**Overview of minimum direct gap and formation energy in crystals that contain strontium**

This table lists the minimum direct gap and formation energy of 12 crystals that contain strontium, as calculated with PBE in CP2K 2026.2.

```
crystal      structure  minimum direct gap (eV)  formation energy (eV/atom)
BaSr2Hf3O9      P4/mmm                    4.082                     −3.4296
SrCaZr2O6       P4/mmm                    3.630                     −3.1981
SrSe         rock salt                    2.759                     −2.0363
Sr2ZrHfO6         Pmm2                    3.875                     −3.3400
BaSrF4          P4/mmm                    6.588                     −3.8921
SrLi3ScTe4       P-43m                    1.911                     −1.0190
SrZrHfPbO6         I-4                    3.425                     −2.9590
Sr2ZnP2           Ibam                    1.099                     −0.9612
Sr2I2O            Cmmm                    2.652                     −2.0109
Sr2Zr2Se3O3       Pmmm                    0.802                     −2.1276
Sr2NbSbO6         Pmm2                    1.453                     −2.3215
Sr2Cl2O           Cmmm                    3.799                     −2.4435
```

With 6.588 eV, BaSrF4 has the largest minimum direct gap listed, while Sr2Zr2Se3O3 has the smallest at 0.802 eV. The table shows a tendency for a higher formation energy to go along with a smaller minimum direct gap. Not every pair follows this. For SrLi3ScTe4, the formation energy is higher than for Sr2Zr2Se3O3 (−1.0190 eV/atom against −2.1276 eV/atom), but the minimum direct gap is larger (1.911 eV against 0.802 eV).

It remains open from these calculations whether each crystal can be made. Several of them exist only on paper.